Below are 11 crystals of space group R-3m that contain sulfur with their lattice parameter a and band gap, as calculated in VASP with r2SCAN+rVV10.

```
crystal   a (Å)  band gap (eV)
NbS2     3.3739            0.0
TaS2     3.3691            0.0
CuS2     3.3880            0.0
Sb2S3    3.8886            0.5
As2S3    3.6074            0.9
In2S3    3.8043            1.0
Bi2S3    4.0166            1.0
NaTlS2   3.9030            1.0
NaBiS2   4.0214            1.8
NaInS2   3.8058            2.3
NaYS2    3.9586            2.6
```

On the whole, the band gap and the lattice parameter a go up together: a larger band gap tends to come with a larger lattice parameter a. The trend breaks for NaInS2 and Bi2S3. NaInS2 has a band gap of 2.3 eV and Bi2S3 one of 1.0 eV, yet the lattice parameter a is 3.8058 Å for NaInS2 and 4.0166 Å for Bi2S3, so smaller for NaInS2. In2S3 and Sb2S3 also go against the trend: the band gap of In2S3 is larger (1.0 eV against 0.5 eV), yet its lattice parameter a is smaller (3.8043 Å against 3.8886 Å). If we split the table, the 4 crystals that contain sodium average 3.9222 Å in lattice parameter a, and the remaining ones 3.6354 Å. Here is a series where one element moves down its group: As2S3 3.6074 Å, Sb2S3 3.8886 Å, Bi2S3 4.0166 Å. The lattice parameter a rises at every step. NaBiS2 comes out with the largest lattice parameter a, at 4.0214 Å, while TaS2 has the smallest lattice parameter a, at 3.3691 Å.